# Calculated band gaps of crystals of three elements

For 12 crystals of three elements, the band gaps were calculated with HSE06, using PySCF 2.15.1, and are listed below. All calculations start from structures relaxed earlier with PBE. The mean atomic mass is taken from the formula, not calculated.

| crystal | structure | band gap (eV) | mean atomic mass (u) |
|---|---|---|---|
| B2PN | P-4m2 | 1.49 | 17 |
| Al4As3P | Amm2 | 2.06 | 45 |
| B2SbAs | P-4m2 | 1.51 | 55 |
| CdZnS2 | P-4m2 | 2.14 | 60 |
| TaCu3S4 | P-43m | 3.04 | 62 |
| In4PN3 | P-43m | 0.00 | 67 |
| SnPbO3 | P4mm | 1.92 | 75 |
| ZnCdSe2 | P-4m2 | 1.38 | 84 |
| InAlSb2 | P3m1 | 0.75 | 96 |
| AlIn2Sb3 | P3m1 | 0.46 | 104 |
| In4Sb3As | P-43m | 0.00 | 112 |
| HgCdTe2 | P3m1 | 0.30 | 142 |

In most cases, a higher mean atomic mass goes with a smaller band gap. TaCu3S4 and B2PN depart from this tendency. The mean atomic mass of TaCu3S4 is higher (62 u against 17 u), but its band gap is larger (3.04 eV against 1.49 eV). Averaged over the 4 crystals that contain indium, the band gap is 0.30 eV. For the remaining crystals it is 1.73 eV.